## Data on crystals of space group R3m that contain antimony: Young's modulus, Debye temperature and c-axis lattice thermal conductivity at 300 K

The values in this table are calculated Young's modulus, Debye temperature and c-axis lattice thermal conductivity at 300 K for 7 crystals of space group R3m that contain antimony, obtained with PBEsol as implemented in the unnamed plane-wave code.

```
crystal    Young's modulus (GPa)  elastic Debye temperature (K)  c-axis lattice thermal conductivity at 300 K (W/(m K))
Ga4SbAs2P                     96                         315.26                                                    14.8
AlGa4Sb5                      77                         260.64                                                    21.8
In5Sb4As                      55                         199.17                                                     8.5
In7Sb6As                      54                         198.02                                                     7.7
Al5Sb4As                      77                         294.98                                                    22.2
Ga5Sb4As                      80                         263.65                                                    16.4
In5SbAs3P                     64                         229.64                                                     7.7
```

A higher Debye temperature is, as a rule, accompanied by a higher c-axis lattice thermal conductivity at 300 K. The tendency does not hold for Ga4SbAs2P and AlGa4Sb5. Although the Debye temperature of Ga4SbAs2P, 315.26 K, is higher than that of AlGa4Sb5, 260.64 K, its c-axis lattice thermal conductivity at 300 K of 14.8 W/(m K) is lower than the 21.8 W/(m K) of AlGa4Sb5.